The table lists the lattice parameter c, density of states near the Fermi level and maximum zone-centre phonon frequency without LO shift of 8 crystals of space group P4/nmm that contain nitrogen, calculated with r2SCAN in the unnamed code.

```
crystal  c (Å)  DOS within 0.2 eV of the Fermi level (states/eV per atom)  max. phonon at Γ, no LO shift (cm⁻¹)
AlNiBN   6.482                                                      0.161                               1409.71
ZrVN     7.326                                                      0.384                                501.66
NbCrN    7.358                                                      0.360                                568.98
TaCrN    7.376                                                      0.346                                587.99
HfNbN    7.810                                                      0.446                                527.43
TaNbN    8.019                                                      0.549                                569.98
LaMgBN   8.493                                                      0.301                               1064.01
TaAlN    9.191                                                      0.365                                639.69
```

Where the maximum zone-centre phonon frequency without LO shift is higher, the density of states near the Fermi level is mostly lower. TaNbN and ZrVN go against this: TaNbN has the higher maximum zone-centre phonon frequency without LO shift (569.98 cm⁻¹ against 501.66 cm⁻¹), yet its density of states near the Fermi level is higher (0.549 states/eV per atom against 0.384 states/eV per atom). NbCrN and TaNbN have nearly the same maximum zone-centre phonon frequency without LO shift (568.98 cm⁻¹ and 569.98 cm⁻¹) but clearly different densities of states near the Fermi level (0.360 states/eV per atom and 0.549 states/eV per atom). Crystals that contain niobium (3 of them) have an average maximum zone-centre phonon frequency without LO shift of 555.46 cm⁻¹, and the others one of 840.61 cm⁻¹. The maximum zone-centre phonon frequency without LO shift ranges from 501.66 cm⁻¹ for ZrVN to 1409.71 cm⁻¹ for AlNiBN.